Table of density and mean nearest-neighbour distance for crystals of two elements

For 7 crystals of two elements, the table gives the density and mean nearest-neighbour distance as calculated with LAK in VASP 6.6.1. The formula fixes the mean atomic mass, so no calculation enters it.

| crystal | structure | density (g/cm³) | mean atomic mass (u) | mean nearest-neighbour distance (Å) |
|---|---|---|---|---|
| Al2Pb | CdI2 type | 6.264 | 87.05 | 2.9313 |
| MgSe2 | Pa-3 | 4.357 | 60.75 | 2.5061 |
| ZrSi | Cmmm | 5.284 | 59.65 | 2.7449 |
| Si2Sn | antifluorite | 4.158 | 58.29 | 2.8306 |
| Si5Sn | P-3m1 | 3.181 | 43.19 | 2.4154 |
| NiSi2 | fluorite | 4.793 | 38.29 | 2.3467 |
| VC | rock salt | 5.737 | 31.48 | 2.0886 |

Crystals with a higher mean atomic mass mostly have a larger mean nearest-neighbour distance as well. Compare MgSe2 and Si2Sn. The mean atomic mass of MgSe2 is higher, 60.75 u against 58.29 u, but its mean nearest-neighbour distance is smaller: 2.5061 Å against 2.8306 Å.